### Calculated electron affinity, ionisation energy and band gap of sheets that contain selenium

This table lists the electron affinity, ionisation energy and band gap of 9 sheets that contain selenium, which I calculated with PBE+D3 in PySCF. All structures come from an earlier relaxation with PBE+D3(BJ), and I used them as they were.

| crystal | form | electron affinity (eV) | ionisation energy (eV) | band gap (eV) |
|---|---|---|---|---|
| Sb4Te3Se3 | 2 layers | 4.345 | 4.629 | 0.28 |
| InSe | turned 180°, Se over a hollow | 4.680 | 5.671 | 0.99 |
| GaInSeS | single layer | 4.442 | 5.799 | 1.36 |
| GaSe | 3 layers | 4.034 | 5.246 | 1.21 |
| Sb2Te2Se | single layer | 4.228 | 4.940 | 0.71 |
| SnSe2 | 5 layers | 5.471 | 5.946 | 0.48 |
| GeSn2Se6 | 2 layers | 5.520 | 5.779 | 0.26 |
| HgSnSe2 | 3 layers | 4.715 | 5.372 | 0.66 |
| Bi2Se3 | 2 layers | 5.183 | 5.706 | 0.52 |

The electron affinity ranges from 4.034 eV for GaSe up to 5.520 eV for GeSn2Se6. Most crystals with a higher ionisation energy also come out with a larger electron affinity. Against this tendency, the electron affinity of GaInSeS (4.442 eV) is smaller than that of HgSnSe2 (4.715 eV), although GaInSeS has a higher ionisation energy (5.799 eV against 5.372 eV). I split the table into the 3 crystals that contain tin and the others. The mean electron affinity is 5.235 eV for the first group and 4.485 eV for the second.